Calculations with PBE in VASP 6.6.1 were carried out for 6 crystals of three elements, and the resulting volume per atom, minimum optical phonon frequency, maximum zone-centre phonon frequency without LO shift and minimum direct gap are collected in the table.

| crystal | volume per atom (Å³) | min. optical phonon at Γ (cm⁻¹) | max. phonon at Γ, no LO shift (cm⁻¹) | minimum direct gap (eV) |
|---|---|---|---|---|
| Sc2InN3 (I4/mmm) | 12.071 | 130.1 | 559.04 | 0.576 |
| HfGeO4 (P2_1/c) | 11.183 | 65.1 | 773.28 | 2.393 |
| CaMgTe4 (P2_1/c) | 33.050 | 34.9 | 206.70 | 1.517 |
| Mg2CdSe3 (P-3m1) | 21.858 | 59.9 | 301.16 | 1.510 |
| Al2PN (Pmc2_1) | 14.997 | 137.1 | 644.56 | 0.710 |
| CaMg7Ge4 (P-43m) | 23.113 | 105.0 | 304.83 | 0.443 |

The largest volume per atom in the table is found for CaMgTe4 (33.050 Å³), and the smallest volume per atom for HfGeO4 (11.183 Å³). A larger volume per atom mostly goes together with a lower maximum zone-centre phonon frequency without LO shift in this table.

A counterexample is given by Al2PN and Sc2InN3. Although Al2PN has the larger volume per atom (14.997 Å³ against 12.071 Å³), a higher maximum zone-centre phonon frequency without LO shift is obtained for it (644.56 cm⁻¹ against 559.04 cm⁻¹). When only the 3 crystals that contain magnesium are considered, the mean volume per atom is 26.007 Å³. The rest average 12.750 Å³.